We calculated the work function and density of states near the Fermi level of 7 films with (001) faces with PBEsol, using GPAW. The results are collected in the table.

| crystal | crystal structure | film | work function (eV) | DOS within 0.2 eV of the Fermi level (states/eV per atom) |
|---|---|---|---|---|
| HfNi3Si4(001) | – | 11 Å, Hf at the surface | 4.32 | 0.385 |
| NaHg(001) | Cmcm | 10.3 Å | 2.79 | 0.356 |
| Ta2NbC3(001) | I4/mmm | 13.4 Å | 3.81 | 0.293 |
| Ti2VC3(001) | Immm | 4.5 Å | 3.83 | 0.541 |
| HfSi(001) | Pnma | 13.0 Å | 4.10 | 0.609 |
| Pt4Si2GePb(001) | – | 7 Å, Pb at the surface | 4.41 | 0.386 |
| Pt2Ir3(001) | – | 10 Å, Pt at the surface | 5.62 | 1.170 |

As a tendency, a higher density of states near the Fermi level went with a larger work function in this table. An exception to this was found in Ti2VC3(001) compared with HfNi3Si4(001): 0.541 states/eV per atom against 0.385 states/eV per atom for the density of states near the Fermi level, which is higher for Ti2VC3(001), but 3.83 eV against 4.32 eV for the work function, which is smaller for Ti2VC3(001).